## Volume per atom and density of crystals of two elements

This table lists the volume per atom and density of 12 crystals of two elements. The values were calculated with SevenNet-0 in SevenNet. The calculations did not produce the mean atomic mass. It was worked out from the formula.

| crystal | volume per atom (Å³) | density (g/cm³) | mean atomic mass (u) |
|---|---|---|---|
| Si7Ge (I-42m) | 20.755 | 2.692 | 34 |
| Na2S (P6_3/mmc) | 20.720 | 2.085 | 26 |
| CaSi2 (P6/mmm) | 20.458 | 2.604 | 32 |
| La2Zn17 (R-3m) | 16.980 | 7.151 | 73 |
| GeO2 (Fddd) | 16.916 | 3.424 | 35 |
| NbRu (WC type) | 16.242 | 9.916 | 97 |
| TaPd3 (I4/mmm) | 15.629 | 13.286 | 125 |
| V2Ga5 (P4/mbm) | 15.571 | 6.863 | 64 |
| ScFe2 (cubic Laves) | 14.043 | 6.174 | 52 |
| GdCo5 (P6/mmm) | 13.947 | 8.967 | 75 |
| Ti2Cu3 (P4/nmm) | 13.820 | 6.882 | 57 |
| Ni2Pt (P-3m1) | 12.743 | 13.572 | 104 |

When the volume per atom is larger, the density is usually lower. The trend does not hold for TaPd3 and Ti2Cu3. TaPd3 has a volume per atom of 15.629 Å³, while Ti2Cu3 has 13.820 Å³. However, TaPd3 has a density of 13.286 g/cm³, which is higher than the 6.882 g/cm³ of Ti2Cu3. The atoms of TaPd3 take up more room than those of Ti2Cu3. Even so, TaPd3 is the denser crystal. Its mean atomic mass is 125 u, against 57 u for Ti2Cu3. Since density is mass per volume, this difference in mass explains the result. The table spans values of the volume per atom from 12.743 Å³ to 20.755 Å³. The top value is found for Si7Ge. The bottom value is found for Ni2Pt.